In the following table I have gathered the Poisson's ratio and bulk modulus of 10 crystals that contain zinc, which were obtained from PBEsol calculations carried out in the unnamed code.

```
crystal            Poisson's ratio  bulk modulus (GPa)
Zn2Sn2Sb3P (C2)               0.28               52.12
Zn2CdO3 (Cmc2_1)              0.39              130.84
ZnCdO2 (Cm)                   0.40              123.14
MgZnSe2 (R3m)                 0.34               54.96
ZnO (wurtzite)                0.37              144.85
Zn2Sn2SbP3 (C2)               0.27               64.81
ZnSnSbP (Cc)                  0.27               58.14
ZnAg2SnS4 (I-42m)             0.37               66.13
Cu2ZnSnS4 (I-42m)             0.33               80.05
ZnCd5O6 (P31m)                0.42              110.22
```

A mean Poisson's ratio of 0.27 is found for the 3 crystals that contain phosphorus, against 0.37 for all the others. In most cases, the crystals with a higher Poisson's ratio are also the ones whose bulk modulus is higher, so the two properties tend to rise together. ZnCd5O6 does not follow this trend, however: its Poisson's ratio is higher than that of ZnO (0.42 against 0.37), yet its bulk modulus, 110.22 GPa, is lower than the 144.85 GPa of ZnO.